## Volume per atom, Young's modulus and transverse speed of sound across crystals that contain aluminium

The values in this table are volume per atom, Young's modulus and transverse speed of sound for 7 crystals that contain aluminium, calculated in UPET 0.3.1 at the PET-MAD-S 1.6 level.

| crystal | structure | volume per atom (Å³) | Young's modulus (GPa) | transverse speed of sound (km/s) |
|---|---|---|---|---|
| Sc2AlN3 | P-3m1 | 10.26 | 391.54 | 6.18 |
| AlGa2N3 | Immm | 8.96 | 417.03 | 5.12 |
| YAlN2 | P-4m2 | 13.99 | 114.07 | 3.12 |
| AlIn3As4 | P-43m | 26.91 | 73.00 | 2.34 |
| AlInSbAs | P3m1 | 28.92 | 65.58 | 2.28 |
| KAlF4 | I-4m2 | 15.27 | 29.22 | 2.08 |
| Al2Sn | CdI2 type | 19.88 | 17.71 | 1.13 |

Of all the entries, Sc2AlN3 comes out with the highest transverse speed of sound (6.18 km/s) and Al2Sn with the lowest (1.13 km/s). In most cases, a crystal whose transverse speed of sound is higher also has a Young's modulus that is higher.

An example that does not fit is Sc2AlN3 against AlGa2N3: 6.18 km/s against 5.12 km/s in transverse speed of sound, but 391.54 GPa against 417.03 GPa in Young's modulus, so the Young's modulus of Sc2AlN3 is lower. Among the crystals, 3 contain nitrogen. Their average transverse speed of sound is 4.81 km/s, against 1.96 km/s for the rest of the table.